**Table of density and shear modulus for crystals of three elements**

The table below lists the density and shear modulus of 6 crystals of three elements, all of which I calculated with PBE in Quantum ESPRESSO. Volumes from PBE are usually a little above the measured values, so the densities are a little too low.

```
crystal            density (g/cm³)  shear modulus (GPa)
KNbO3 (R3m)                   4.46                30.64
ScInO3 (P6_3/mmc)             5.25                59.50
GaAlN2 (Pmn2_1)               4.62               111.84
Sr2TeSe (P4/mmm)              4.57                23.08
HfTi2B6 (R-3m)                6.89               247.07
YHF2 (P4/mmm)                 2.60                24.98
```

- I see a general tendency for the shear modulus to be higher in crystals whose density is higher.
- The shear modulus of ScInO3 is lower than that of GaAlN2 (59.50 GPa against 111.84 GPa), even though ScInO3 has the higher density (5.25 g/cm³ against 4.62 g/cm³).
- The density ranges from 2.60 g/cm³ for YHF2 to 6.89 g/cm³ for HfTi2B6.